For 8 crystals that contain vanadium, the formation energy and mean nearest-neighbour distance were calculated with r2SCAN using VASP 6.6.1. The values are given below. No calculation is needed for the mean atomic mass, which is fixed by the formula of each crystal.

```
crystal   structure  formation energy (eV/atom)  mean nearest-neighbour distance (Å)  mean atomic mass (u)
VPdPt          Fmm2                       -0.46                                 2.68                 117.5
VMnAlB2        C2/m                       -0.50                                 2.01                  30.9
V2GeC      P6_3/mmc                       -0.57                                 2.18                  46.6
TiNb4VN6       Pmm2                       -1.29                                 2.14                  46.2
VGaO4          P2/c                       -2.33                                 1.81                  30.8
HfVW2O8       P-4m2                       -2.57                                 1.97                  60.4
NbVO5            Cm                       -2.69                                 1.77                  32.0
Zr2HfVO8       Amm2                       -3.42                                 1.99                  45.0
```

Of all entries, VPdPt has the highest formation energy, at -0.46 eV/atom, while Zr2HfVO8 has the lowest formation energy, at -3.42 eV/atom. Where a crystal has a higher formation energy than another, its mean nearest-neighbour distance is in most cases larger as well. An exception is found for VGaO4 and Zr2HfVO8: VGaO4 has the higher formation energy of the two (-2.33 eV/atom against -3.42 eV/atom), yet its mean nearest-neighbour distance is smaller (1.81 Å against 1.99 Å). When only the 4 crystals that contain oxygen are considered, the mean formation energy is -2.75 eV/atom. The rest average -0.70 eV/atom.

Calculations of this kind do not show whether all of these crystals can actually be made, and some of them exist only on paper.